## Crystals that contain zinc: mean nearest-neighbour distance and density

Calculated values of mean nearest-neighbour distance and density for 14 crystals that contain zinc follow. Method: PET-OMat-S, program: UPET. The column of mean atomic mass was taken from the formulas, not computed.

```
crystal,structure,mean nearest-neighbour distance (Å),mean atomic mass (u),density (g/cm³)
MgZn2S3,Cmc2_1,2.37,41.9,3.3
Li4MgZnSiGeO8,Pm,1.81,21.6,3.3
Mg2Zn2TeSeS2,P1,2.45,56.3,3.8
Mg7ZnO8,P2/m,2.13,22.7,3.9
ZnCdP4,F222,2.32,50.3,4.0
V2ZnCdO7,C2,1.81,35.6,4.3
HfZnF6,Fm-3m,2.01,44.7,4.4
MgZn3O4,Pmm2,2.00,35.6,4.8
Mg3Zn3Cd2O8,Cm,2.02,38.9,4.8
ZnCd3Te2Se2,Cmm2,2.64,102.0,5.4
ZnGeN2,Pmc2_1,1.92,41.5,5.9
ZnCdSn3Se5,Cm,2.74,92.9,5.9
ZnSn2Pb3S6,P4mm,2.67,93.1,6.1
ZnIr,CsCl type,2.63,128.8,15.3
```

As a rule, the entries with larger mean nearest-neighbour distances also show higher mean atomic masses. The trend breaks for Mg7ZnO8 and ZnGeN2. Although the mean nearest-neighbour distance of Mg7ZnO8 is larger, at 2.13 Å against 1.92 Å, its mean atomic mass of 22.7 u is lower than the 41.5 u of ZnGeN2. The same holds for ZnCdSn3Se5 and ZnIr. With 2.74 Å, ZnCdSn3Se5 has a larger mean nearest-neighbour distance than ZnIr at 2.63 Å, but its mean atomic mass of 92.9 u is lower than the value of 128.8 u found for ZnIr.